Listed below are 6 films that contain mercury with their minimum direct gap, ionisation energy and surface energy, each worked out in GPAW 26.7.0 with PBE.

| crystal | crystal structure | film | minimum direct gap (eV) | ionisation energy (eV) | surface energy (J/m²) |
|---|---|---|---|---|---|
| Zn2CdHgS4(11-20) | P3m1 | 8.0 Å | 1.690 | 6.000 | 0.24 |
| MgHg2Te2Se(100) | I-4m2 | 6.9 Å | 0.877 | 5.211 | 0.20 |
| CdHg2Te2S(11-20) | P3m1 | 6.8 Å | 1.056 | 5.255 | 0.14 |
| ZnHg2Te3(100) | Imm2 | 9.1 Å | 0.891 | 5.069 | 0.14 |
| CdHgTeS(11-20) | R3m | 8.9 Å | 1.089 | 5.397 | 0.12 |
| Hg3TeSeS(11-20) | P3m1 | 4.5 Å | 1.235 | 5.372 | 0.07 |

If you sort the crystals by ionisation energy, the minimum direct gap generally climbs along with it, if not at every single step. Not every crystal fits, though. MgHg2Te2Se(100) has a higher ionisation energy than ZnHg2Te3(100) (5.211 eV against 5.069 eV), yet a smaller minimum direct gap (0.877 eV against 0.891 eV). Of all the crystals in the table, Zn2CdHgS4(11-20) has the highest ionisation energy at 6.000 eV, while ZnHg2Te3(100) has the lowest ionisation energy at 5.069 eV.